Table of formation energy, density, band gap and mean nearest-neighbour distance for crystals that contain oxygen

The table lists formation energy, density, band gap and mean nearest-neighbour distance for 8 crystals that contain oxygen, calculated at the PBEsol level with Quantum ESPRESSO.

```json
[
  {"crystal": "Ru3O (P-31c)", "formation energy (eV/atom)": 0.032, "density (g/cm³)": 10.9, "band gap (eV)": 0.0, "mean nearest-neighbour distance (Å)": 2.2251},
  {"crystal": "ZrHfNb2O8 (Pm)", "formation energy (eV/atom)": -3.015, "density (g/cm³)": 7.4, "band gap (eV)": 0.0, "mean nearest-neighbour distance (Å)": 2.0666},
  {"crystal": "Nb2MoO6 (P4_2/mnm)", "formation energy (eV/atom)": -2.401, "density (g/cm³)": 6.1, "band gap (eV)": 0.0, "mean nearest-neighbour distance (Å)": 2.0072},
  {"crystal": "Ti4In2CO (P-3m1)", "formation energy (eV/atom)": -1.101, "density (g/cm³)": 6.5, "band gap (eV)": 0.0, "mean nearest-neighbour distance (Å)": 2.3096},
  {"crystal": "Y3GaCu4O8 (C2/m)", "formation energy (eV/atom)": -2.101, "density (g/cm³)": 5.3, "band gap (eV)": 1.4, "mean nearest-neighbour distance (Å)": 1.8992},
  {"crystal": "SrHfO3 (P4/mbm)", "formation energy (eV/atom)": -3.468, "density (g/cm³)": 7.7, "band gap (eV)": 3.7, "mean nearest-neighbour distance (Å)": 2.1743},
  {"crystal": "CsRbAs2O4 (Pmc2_1)", "formation energy (eV/atom)": -1.510, "density (g/cm³)": 4.3, "band gap (eV)": 3.7, "mean nearest-neighbour distance (Å)": 2.0561},
  {"crystal": "BaCaZr2O6 (Imm2)", "formation energy (eV/atom)": -3.362, "density (g/cm³)": 5.5, "band gap (eV)": 3.7, "mean nearest-neighbour distance (Å)": 2.1656}
]
```

The mean nearest-neighbour distance tends to follow the density: a higher density usually comes with a larger mean nearest-neighbour distance. The tendency does not hold for SrHfO3 and Ti4In2CO. With a higher density (7.7 g/cm³ against 6.5 g/cm³), SrHfO3 still has a smaller mean nearest-neighbour distance (2.1743 Å against 2.3096 Å). The density of Ru3O, 10.9 g/cm³, is the highest density listed, while that of CsRbAs2O4, 4.3 g/cm³, is the lowest density.

With PBEsol, calculated band gaps usually fall short of measured ones.